Computed mean nearest-neighbour distance, surface energy and work function for a set of films with (10-10) faces

For each of 12 films with (10-10) faces, the mean nearest-neighbour distance, surface energy and work function given in the table were obtained from PBEsol calculations carried out with the unnamed code.

```
crystal             crystal structure   film  mean nearest-neighbour distance (Å)  surface energy (J/m²)  work function (eV)
ZrHfC2(10-10)                    R-3m  5.7 Å                               2.1318                    4.0                 4.0
WB3(10-10)                       R-3m  4.5 Å                               1.7938                    3.8                 5.4
V2AlC(10-10)                 P6_3/mmc  7.5 Å                               2.1410                    3.4                 4.0
Zr2HfN3(10-10)                  P-3m1  5.6 Å                               2.0717                    2.8                 3.8
Ni3C(10-10)                      R-3c  6.5 Å                               1.8164                    2.5                 4.9
MgGeN2(10-10)                    R-3m  3.4 Å                               1.9763                    2.4                 5.4
MoN(10-10)                   P6_3/mmc  9.8 Å                               2.1105                    2.3                 4.9
ZrHfSn(10-10)                   P-62m  6.7 Å                               2.8931                    2.0                 4.0
GaCuO2(10-10)                    R-3m  6.9 Å                               1.8392                    1.8                 5.7
CaGa2(10-10)                 P6_3/mmc  3.8 Å                               2.6491                    1.1                 3.4
BaCu4As2(10-10)                  R-3m  6.0 Å                               2.4768                    0.9                 3.3
CoCu2Au3Sn6(10-10)              P-3m1  7.2 Å                               2.6192                    0.9                 4.3
```

On the whole, a larger work function is accompanied by a smaller mean nearest-neighbour distance. One departure from the trend concerns CoCu2Au3Sn6(10-10) and Zr2HfN3(10-10). With 4.3 eV against 3.8 eV, CoCu2Au3Sn6(10-10) has the larger work function, but its mean nearest-neighbour distance (2.6192 Å) is larger than that of Zr2HfN3(10-10) (2.0717 Å). The largest work function in the table belongs to GaCuO2(10-10), with 5.7 eV. At the other end of the range lies BaCu4As2(10-10), with 3.3 eV.